Calculated maximum zone-centre phonon frequency without LO shift, formation energy and bulk modulus of crystals that contain copper

We computed the maximum zone-centre phonon frequency without LO shift, formation energy and bulk modulus of 9 crystals that contain copper at the PET-MAD-S 1.6 level in UPET, and the table gathers the values.

```
crystal,"max. phonon at Γ, no LO shift (cm⁻¹)",formation energy (eV/atom),bulk modulus (GPa)
InCu2Au (P-3m1),211.88,0.1171,103.93
InCu6Bi (Pmm2),207.57,0.1016,96.74
Cu2Ir (CdI2 type),239.66,0.0643,183.89
CuAu2Pt3 (C2/m),196.99,-0.0445,188.37
AlCuAgPd (F-43m),249.66,-0.3059,132.11
Mg2Cu2AsP (P-6m2),293.67,-0.3890,81.21
GaCuSeS (P3m1),312.26,-0.5121,69.30
In2Cu2Se3S (C2),290.46,-0.5791,60.51
CsY2CuS4 (Cmcm),327.46,-1.9446,57.48
```

Crystals with a higher maximum zone-centre phonon frequency without LO shift tend to have a lower formation energy, though not necessarily without exceptions. The trend does not hold for InCu2Au and CuAu2Pt3. Although the maximum zone-centre phonon frequency without LO shift of InCu2Au is higher (211.88 cm⁻¹ versus 196.99 cm⁻¹), its formation energy (0.1171 eV/atom) is higher than that of CuAu2Pt3 (−0.0445 eV/atom). Looking at the formation energy, the largest value belongs to InCu2Au (0.1171 eV/atom) and the smallest to CsY2CuS4 (−1.9446 eV/atom). The 3 crystals that contain sulfur have a mean formation energy of −1.0119 eV/atom, compared with −0.0761 eV/atom for the rest.